### Computed density of states near the Fermi level and work function for films with (11-20) faces

We calculated the density of states near the Fermi level and work function of 9 films with (11-20) faces. The method was PBE, and the runs were done in CP2K. The geometries were fixed in advance. They had been relaxed with PBEsol.

```json
[
  {"crystal": "CoAgSi4(11-20)", "crystal structure": "R-3m", "film": "5.7 Å", "DOS within 0.2 eV of the Fermi level (states/eV per atom)": 0.436, "work function (eV)": 4.8},
  {"crystal": "TaC(11-20)", "crystal structure": "WC type", "film": "4.5 Å", "DOS within 0.2 eV of the Fermi level (states/eV per atom)": 0.528, "work function (eV)": 4.2},
  {"crystal": "WSiC2(11-20)", "crystal structure": "P3m1", "film": "7.7 Å", "DOS within 0.2 eV of the Fermi level (states/eV per atom)": 0.347, "work function (eV)": 4.6},
  {"crystal": "Nb4C3(11-20)", "crystal structure": "R-3m", "film": "7.8 Å", "DOS within 0.2 eV of the Fermi level (states/eV per atom)": 0.604, "work function (eV)": 3.6},
  {"crystal": "ZrTaC2(11-20)", "crystal structure": "R-3m", "film": "8.0 Å", "DOS within 0.2 eV of the Fermi level (states/eV per atom)": 0.287, "work function (eV)": 3.6},
  {"crystal": "NbSi2B(11-20)", "crystal structure": "R3m", "film": "7.8 Å", "DOS within 0.2 eV of the Fermi level (states/eV per atom)": 0.525, "work function (eV)": 4.4},
  {"crystal": "TiNbCN(11-20)", "crystal structure": "R3m", "film": "9.2 Å", "DOS within 0.2 eV of the Fermi level (states/eV per atom)": 0.361, "work function (eV)": 3.6},
  {"crystal": "RhMo(11-20)", "crystal structure": "WC type", "film": "6.9 Å", "DOS within 0.2 eV of the Fermi level (states/eV per atom)": 1.232, "work function (eV)": 4.3},
  {"crystal": "TaNbC2(11-20)", "crystal structure": "P-6m2", "film": "6.0 Å", "DOS within 0.2 eV of the Fermi level (states/eV per atom)": 0.428, "work function (eV)": 3.8}
]
```

Put the density of states near the Fermi level next to the work function. No clear pattern shows up in this set. The density of states near the Fermi level of CoAgSi4(11-20) is 0.436 states/eV per atom. That of TaNbC2(11-20) is 0.428 states/eV per atom, nearly the same. But their work function values, 4.8 eV and 3.8 eV, are clearly apart.